Calculations with LDA in GPAW yielded the surface energy, density of states near the Fermi level and work function of 18 films that contain copper, which are listed below.

| crystal | crystal structure | film | surface energy (J/m²) | DOS within 0.2 eV of the Fermi level (states/eV per atom) | work function (eV) |
|---|---|---|---|---|---|
| Co3Cu2(001) | Immm | 6.1 Å | 3.302 | 1.36 | 4.635 |
| Co4Cu(001) | Immm | 6.1 Å | 3.156 | 1.01 | 4.871 |
| CuS(001) | Cmcm | 5.3 Å | 0.509 | 0.96 | 5.760 |
| CuS2(001) | Pa-3 | 5.7 Å | 0.435 | 0.81 | 5.516 |
| Al2CoCu(010) | Cmmm | 14.0 Å | 2.224 | 0.71 | 4.750 |
| Al4CuRu(11-20) | R-3m | 6.1 Å | 1.605 | 0.62 | 4.571 |
| CuO(101) | P4_2/mmc | 10.0 Å | 0.914 | 0.59 | 5.713 |
| Al5Cu(001) | P2/m | 6.7 Å | 0.944 | 0.52 | 4.216 |
| Cu3Sn(100) | Pmmn | 4.2 Å | 1.217 | 0.50 | 4.803 |
| Ga2Cu(001) | P4/mmm | 5.8 Å | 1.127 | 0.48 | 4.691 |
| SrCuAgSi(11-20) | R3m | 6.3 Å | 1.035 | 0.47 | 2.793 |
| CuPtSn2(10-10) | P-3m1 | 3.5 Å | 1.038 | 0.44 | 4.570 |
| LiCu2Sn(10-10) | P6_3/mmc | 3.6 Å | 1.601 | 0.41 | 4.583 |
| ZnCu(11-20) | R-3m | 5.2 Å | 1.597 | 0.34 | 4.617 |
| BaSrCuO3(010) | Imm2 | 6.0 Å | 1.113 | 0.34 | 3.469 |
| Cu2Au(11-20) | CdI2 type | 4.1 Å | 1.599 | 0.32 | 5.020 |
| Be3Cu(001) | C2/m | 12.8 Å | 2.438 | 0.18 | 4.707 |
| CuH2(100) | rutile | 12.5 Å | 0.268 | 0.14 | 5.336 |

Among the crystals considered, CuS(001) has the largest work function (5.760 eV) and SrCuAgSi(11-20) the smallest (2.793 eV). The work function and the density of states near the Fermi level appear to be unrelated in this table. Comparable values of the work function (4.635 eV for Co3Cu2(001), 4.583 eV for LiCu2Sn(10-10)) are accompanied by distinctly different values of the density of states near the Fermi level (1.36 states/eV per atom and 0.41 states/eV per atom).